## Point defects in crystals that contain aluminium compared by maximum shift of a host atom and outward shift of the neighbours

This table covers 7 point defects in crystals that contain aluminium. The maximum shift of a host atom and outward shift of the neighbours shown for each were calculated with PBE, with VASP as the code.

```
crystal,crystal structure,defect,max. shift of a host atom (Å),mean outward shift of neighbours (Å)
AlAs,I-4m2,"Al vacancy, +1.5% biaxial strain in the (001) plane, cell of 31 atoms",0.064,-0.06
Al5W,P6_322,"Al-on-W antisite, cell of 36 atoms",0.070,0.04
Hf4AlN3,P6_3/mmc,"Hf-on-Al antisite, cell of 48 atoms",0.084,0.04
AlPd,CsCl type,"Al-on-Pd antisite, cell of 32 atoms",0.087,0.08
AlRu,CsCl type,"Al-on-Ru antisite, cell of 32 atoms",0.107,0.11
Al4BAs5,R3m,"As-on-Al antisite (site 2 of 4), cell of 40 atoms",0.152,0.13
AlGa2In2P5,R3m,"Al-on-P antisite (next to 4 In), cell of 30 atoms",0.238,0.06
```

Looking at the outward shift of the neighbours, the As-on-Al antisite in Al4BAs5 comes out on top with 0.13 Å, and the Al vacancy in AlAs comes last with -0.06 Å. Broadly speaking, the crystals whose maximum shift of a host atom is larger are also the ones whose outward shift of the neighbours is larger. For the Al-on-P antisite in AlGa2In2P5 against the Al-on-Ru antisite in AlRu it works the other way: the larger maximum shift of a host atom belongs to the Al-on-P antisite in AlGa2In2P5 (0.238 Å against 0.107 Å), but the outward shift of the neighbours of the Al-on-P antisite in AlGa2In2P5 is smaller (0.06 Å against 0.11 Å).